Values of effective electron mass and longitudinal speed of sound for crystals that contain zinc

Each of the 9 crystals that contain zinc below is given with its effective electron mass and longitudinal speed of sound. These were calculated with r2SCAN in GPAW.

```
crystal        structure  electron mass (mₑ)  longitudinal speed of sound (km/s)
ZnGeP2             I-42d               0.358                               6.189
ZnAlCdAgS4           I-4               0.211                               4.901
ZnAlSbSe             R3m               0.136                               4.560
ZnSe            wurtzite               0.130                               4.465
Zn3HgSe4           P-4m2               0.092                               3.928
ZnIn2Se2S2          Cmm2               0.174                               3.925
ZnTe         zinc blende               0.115                               3.868
ZnTe            wurtzite               0.117                               3.847
ZnCd3Te2SeS           Pm               0.093                               3.575
```

A higher longitudinal speed of sound goes with a larger effective electron mass in most cases here. One exception is Zn3HgSe4 against ZnTe (wurtzite). Zn3HgSe4 has the higher longitudinal speed of sound (3.928 km/s against 3.847 km/s), but its effective electron mass is smaller: 0.092 mₑ against 0.117 mₑ.

The table can be split by whether the crystals contain tellurium. The 3 that do have a mean longitudinal speed of sound of 3.763 km/s. The others have a mean of 4.661 km/s. At 6.189 km/s, the longitudinal speed of sound of ZnGeP2 is the highest here. The longitudinal speed of sound of ZnCd3Te2SeS, 3.575 km/s, is the lowest.